The band gaps of crystals of space group P6_3/mmc that contain chlorine

Using GPAW 26.7.0 at the PBE level, the band gaps were worked out for 10 crystals of space group P6_3/mmc that contain chlorine, as the table shows. No calculation was needed for the mean atomic mass, which followed from each formula.

```
crystal  mean atomic mass (u)  band gap (eV)
CsZrCl3                  66.1           0.00
AuCl                    116.2           0.00
CsPdCl3                  69.1           0.00
NaCl                     29.2           4.76
RbVCl3                   48.6           0.45
CsCoCl3                  59.6           0.00
CaHCl                    25.5           3.72
CsTiCl3                  57.4           0.00
RbNiCl3                  50.1           1.17
CaClF                    31.5           5.54
```

Averaged over the 4 crystals that contain caesium, the band gap came to 0.00 eV. For the others it was 2.61 eV. The band gap and the mean atomic mass tended to move in opposite directions in this table. Not every pair followed this tendency. CaClF had the larger band gap (5.54 eV against 3.72 eV for CaHCl), yet its mean atomic mass was higher: 31.5 u against 25.5 u.

The band gaps here came from PBE, which usually underestimates them compared with measurement.